What follows are calculated minimum direct gap and effective electron mass for 6 crystals of space group Immm that contain oxygen. I did the calculations in SIESTA at the PBE level. The mean atomic mass is not something I calculated. It follows directly from the formula.

| crystal | mean atomic mass (u) | minimum direct gap (eV) | electron mass (mₑ) |
|---|---|---|---|
| HfSiGe2O8 | 39.99 | 1.82 | 0.282 |
| SiSn3O8 | 42.68 | 0.74 | 0.170 |
| K2ZnO2 | 35.11 | 0.65 | 0.389 |
| K2MgO2 | 26.90 | 1.13 | 0.356 |
| SiGe2SnO8 | 35.00 | 1.41 | 0.231 |
| Ca2Zn3O5 | 35.63 | 1.51 | 0.279 |

Minimum direct gap and effective electron mass don't seem to be connected here in any obvious way. HfSiGe2O8 comes out on top in minimum direct gap at 1.82 eV, while K2ZnO2 sits at the bottom with 0.65 eV.